## Work function and density of states near the Fermi level of films with (0001) faces

Each of the 14 films with (0001) faces in the table was calculated with PBE using VASP 6.6.1, and the columns give their work function and density of states near the Fermi level. The atomic positions and cell shapes had already been relaxed with PBEsol before the present calculations.

```
crystal          crystal structure                     film  work function (eV)  DOS within 0.2 eV of the Fermi level (states/eV per atom)
RbLi2Sn9(0001)                   –   8 Å, Li at the surface               3.272                                                        0.4
RbSn3(0001)                      –   8 Å, Rb at the surface               2.149                                                        0.4
NbSi2(0001)                 P6_422                    4.4 Å               4.339                                                        0.6
Ta5Si4Ge6(0001)                  –  11 Å, Si at the surface               4.313                                                        0.7
TaWSi4(0001)                     –   9 Å, Ta at the surface               3.855                                                        0.7
W2Mo5(0001)                   R-3m                   12.7 Å               3.972                                                        0.8
TaGe2(0001)                      –   9 Å, Ge at the surface               4.313                                                        0.8
Ni3S2(0001)                    R32                    9.3 Å               5.247                                                        0.9
Co(0001)                  P6_3/mmc                    6.0 Å               5.029                                                        1.3
Rh3Ru2(0001)                     –  11 Å, Ru at the surface               5.285                                                        1.5
TiTa2(0001)                  P-3m1                    8.5 Å               3.638                                                        1.7
Ti(0001)                    P6/mmm                    3.7 Å               3.265                                                        2.0
Y(0001)                        hcp                    8.4 Å               3.288                                                        2.2
Ti3In(0001)               P6_3/mmc                    7.1 Å               4.169                                                        2.2
```

Knowing the density of states near the Fermi level of a crystal in this table tells us little about its work function. If we separate the 3 crystals that contain titanium from the others, their mean density of states near the Fermi level is 2.0 states/eV per atom against 0.9 states/eV per atom.